## Table of elastic constant C13, elastic constant C44 and density for crystals of space group R3m that contain selenium

For 11 crystals of space group R3m that contain selenium I computed elastic constant C13, elastic constant C44 and density at the PET-OMAD-S level in UPET. The table gives the values.

```
crystal     C13 (GPa)  C44 (GPa)  density (g/cm³)
ScSbSe3         11.29        0.8             5.44
Tl3SbSe3        19.48        8.6             7.99
GeSnTeSe        26.85       33.1             6.28
MgHgTeSe        28.06        9.2             5.87
Hg4Te3Se        30.30        9.8             7.91
Cd8Te3Se4S      33.41       11.5             5.66
Al4TeSeC2       33.91       20.3             3.95
Mg2SeS          35.48       12.5             2.73
Cd4SnTe4Se      40.24       28.6             7.21
Zn2SeS          40.71       26.2             4.84
PtPbTeSe        56.28       17.9            10.43
```

In this table, knowing the density of a crystal tells me little about its elastic constant C44.